I ran BLYP calculations in Quantum ESPRESSO 7.5 for 8 crystals of space group P-6m2, and the table gives the resulting Fermi velocity and density of states near the Fermi level. The geometries came from an earlier relaxation with PBEsol. I took the mean atomic mass directly from the formula, as it did not come out of the calculations.

```
crystal  mean Fermi velocity (×10⁵ m/s)  DOS within 0.2 eV of the Fermi level (states/eV per atom)  mean atomic mass (u)
Ni3Cu                              2.19                                                      1.471                    60
Co3Cu                              2.89                                                      0.961                    60
SrAlGa                             4.58                                                      0.513                    61
CuPt3                              4.60                                                      1.037                   162
CuRu3                              5.19                                                      0.733                    92
SrAlSi                             5.64                                                      0.406                    48
SrAlGe                             5.84                                                      0.410                    62
SrAlSn                             6.38                                                      0.390                    78
```

The Fermi velocity and the density of states near the Fermi level tended to move in opposite directions: where the Fermi velocity was higher, the density of states near the Fermi level was mostly lower. One exception was CuPt3: its Fermi velocity was higher than that of Co3Cu (4.60 ×10⁵ m/s against 2.89 ×10⁵ m/s), yet its density of states near the Fermi level was higher (1.037 states/eV per atom against 0.961 states/eV per atom).